In this example, the unnamed code and PBE0 were used to calculate the band gaps for 7 crystals of space group C2 that contain oxygen, and the results are collected in the table below. Before these calculations, the crystal structures had been relaxed with PBEsol. Unlike the other columns, the mean atomic mass comes from the formula alone, not from the calculations.

| crystal | mean atomic mass (u) | band gap (eV) |
|---|---|---|
| HfSiO4 | 45.1 | 6.9 |
| Mg3ZnSi4O12 | 22.1 | 6.8 |
| SiGeO4 | 27.5 | 6.8 |
| MgZn3Si4O12 | 26.2 | 6.3 |
| TiSiO4 | 23.3 | 6.2 |
| SnSiO4 | 35.1 | 5.1 |
| Fe2TeSO8F2 | 31.2 | 4.2 |

A first guess might be that band gap and mean atomic mass go together, but in this table they show no clear relation. Compare HfSiO4 and Mg3ZnSi4O12: their band gap is nearly the same (6.9 eV and 6.8 eV), but their mean atomic mass differs clearly (45.1 u and 22.1 u). The largest band gap belongs to HfSiO4, at 6.9 eV. At the other end sits Fe2TeSO8F2, whose band gap of 4.2 eV is the smallest in the table.